Band gap and electron affinity of films that contain zirconium

The following table gives calculated band gap and electron affinity for 14 films that contain zirconium. The calculations used PBE and were carried out with VASP.

```
crystal           crystal structure                    film  band gap (eV)  electron affinity (eV)
Zr3Ti3Se4O8(001)                  –  8 Å, Se at the surface            1.0                    5.15
BaZrS3(001)                    Pnma                  14.1 Å            1.1                    4.61
Zr2WO6(010)                       –   8 Å, W at the surface            1.5                    4.04
ZrWN2O2(010)                     Pc                  15.3 Å            1.7                    4.90
ZrHfTi2O8(100)                 Imm2                  10.1 Å            1.7                    5.38
Zr5S2O8(001)                      –  14 Å, S at the surface            2.2                    4.63
Zr2SiSnO8(100)                I-4m2                   3.4 Å            2.3                    4.29
Zr2Ti2SO7(100)                    –   8 Å, S at the surface            2.7                    4.55
Sr2ZrSnO6(100)                 I4/m                   5.8 Å            3.0                    2.42
ZrO2(001)                         –  14 Å, O at the surface            3.1                    2.82
ZrTiO4(010)                      Pc                   5.0 Å            3.2                    4.40
ZrHfO4(010)                       –  10 Å, O at the surface            3.4                    3.67
SrZrO3(001)                    Pnma                   8.7 Å            3.5                    2.15
Sr2ZrTiO6(100)                 I4/m                   5.7 Å            3.5                    1.85
```

- The electron affinity and the band gap broadly move in opposite directions: where the electron affinity is larger, the band gap is usually smaller.
- The tendency does not hold for Zr5S2O8(001) and Zr2WO6(010). Although the electron affinity of Zr5S2O8(001) is larger (4.63 eV compared with 4.04 eV), its band gap, 2.2 eV, is larger than that of Zr2WO6(010), 1.5 eV.
- A further exception concerns ZrHfTi2O8(100) and BaZrS3(001). ZrHfTi2O8(100) has the larger electron affinity (5.38 eV against 4.61 eV), yet its band gap is larger (1.7 eV against 1.1 eV).
- Within the table, the electron affinity is largest for ZrHfTi2O8(100), at 5.38 eV, and smallest for Sr2ZrTiO6(100), at 1.85 eV.